## Calculated mean nearest-neighbour distance, elastic constant C12 and elastic constant C13 for crystals of space group R3

We calculated mean nearest-neighbour distance, elastic constant C12 and elastic constant C13 for 15 crystals of space group R3 with MACE-MPA-0, running MACE 0.3.16. The values follow.

| crystal | mean nearest-neighbour distance (Å) | C12 (GPa) | C13 (GPa) |
|---|---|---|---|
| Sc2GaInSe6 | 2.6277 | 51.41 | 40.21 |
| Mg6TeSeS4 | 2.5075 | 43.28 | 30.73 |
| Ti2GaCuSe6 | 2.5024 | 20.18 | 6.81 |
| NiPd3Si4 | 2.4271 | 120.38 | 111.03 |
| Na2TaNbS6 | 2.4124 | 48.75 | 32.58 |
| Fe4Si3Sn | 2.3466 | 99.80 | 92.78 |
| BaCdSn2O6 | 2.1640 | 91.68 | 50.33 |
| NaHf2BiO6 | 2.1225 | 93.27 | 68.01 |
| MgHf2ZnO6 | 2.0501 | 132.47 | 84.17 |
| Zn3TeO6 | 1.9868 | 141.26 | 86.38 |
| GaFeSb2O6 | 1.9670 | 76.28 | 0.79 |
| ScGa3O6 | 1.9607 | 155.58 | 108.83 |
| Sc2Al5InO12 | 1.9189 | 159.04 | 95.56 |
| Li4TaV2BiO12 | 1.9037 | 61.58 | 53.15 |
| Cu2SiGeO6 | 1.8639 | 172.13 | 109.09 |

Elastic constant C13 ranges from 0.79 GPa for GaFeSb2O6 to 111.03 GPa for NiPd3Si4. Crystals with a higher elastic constant C13 mostly have a higher elastic constant C12 as well. The tendency fails for NiPd3Si4 and Sc2Al5InO12: elastic constant C13 111.03 GPa against 95.56 GPa, elastic constant C12 120.38 GPa against 159.04 GPa. The crystal with the higher elastic constant C13, NiPd3Si4, has the lower elastic constant C12. The elastic constant C13 averages 104.30 GPa among the 3 crystals that contain silicon and 54.80 GPa among the rest.